We ran PBEsol calculations in the unnamed code on 8 crystals of space group Immm, and the table shows the resulting minimum optical phonon frequency, formation energy and mean nearest-neighbour distance. The mean atomic mass is not a result of the calculations but follows directly from the chemical formula.

```
crystal,min. optical phonon at Γ (cm⁻¹),mean atomic mass (u),formation energy (eV/atom),mean nearest-neighbour distance (Å)
Hf2GeO6,-290,58.40,-2.6402,2.1115
KIn2Cl3,-56,62.51,-1.1730,3.1128
Hf3SiO8,48,57.63,-3.2240,1.9114
In3Pd,48,112.72,-0.2414,2.7992
Zr3SnO8,58,43.36,-3.0012,2.0809
Ga3RuC4,83,44.79,0.7588,1.8101
Cu4Pt,87,89.85,-0.0666,2.5105
YCr2B6,168,28.64,-0.6219,1.9257
```

The mean nearest-neighbour distance ranges from 1.8101 Å for Ga3RuC4 up to 3.1128 Å for KIn2Cl3. On the whole, the mean nearest-neighbour distance follows the mean atomic mass: where the mean atomic mass is higher, the mean nearest-neighbour distance tends to be larger too. Hf3SiO8 and Zr3SnO8 break the pattern: Hf3SiO8 has the higher mean atomic mass of the two (57.63 u versus 43.36 u), and still its mean nearest-neighbour distance (1.9114 Å) is smaller than that of Zr3SnO8 (2.0809 Å). The same happens with Ga3RuC4 and YCr2B6: although the mean atomic mass of Ga3RuC4 is higher (44.79 u compared with 28.64 u), the mean nearest-neighbour distance of Ga3RuC4 is smaller, at 1.8101 Å against 1.9257 Å for YCr2B6.

Imaginary phonon frequencies appear in the table as negative numbers, and wherever one of them turns up, the structure is not stable in this form.